### Surface energy and mean nearest-neighbour distance of films with (110) faces

The surface energy and mean nearest-neighbour distance of 14 films with (110) faces were calculated with PET-OMAD-S in UPET, and the results are collected in the following table.

```
crystal       crystal structure    film  surface energy (J/m²)  mean nearest-neighbour distance (Å)
BaSrCa8(110)               P4/m   6.2 Å                    0.5                                3.755
HgPd(110)                P4/mmm   6.3 Å                    1.0                                2.777
GaN(110)              rock salt   4.5 Å                    2.1                                2.059
AlN(110)            zinc blende  10.8 Å                    2.4                                1.856
BaMg2N2(110)               P2/m   8.0 Å                    0.2                                2.165
SnSe(110)             rock salt  10.5 Å                    0.5                                2.866
BN(110)             zinc blende  14.0 Å                    3.0                                1.532
AlIr(110)             CsCl type  10.6 Å                    2.1                                2.542
CoSi2(110)             fluorite   7.5 Å                    1.9                                2.279
LaC2(110)                I4/mmm  14.0 Å                    0.3                                1.750
BaLi4N2(110)           I4_1/amd   6.8 Å                    1.0                                2.025
WMo3(110)                P4/mmm   6.7 Å                    3.2                                2.656
AlRu(110)             CsCl type   8.4 Å                    2.3                                2.555
Li2SiO3(110)             Cmc2_1   4.6 Å                    1.6                                1.675
```

A comparison of the surface energy and mean nearest-neighbour distance columns reveals no consistent trend. WMo3(110) and BaMg2N2(110) mark the two ends of the surface energy range, at 3.2 J/m² and 0.2 J/m² respectively.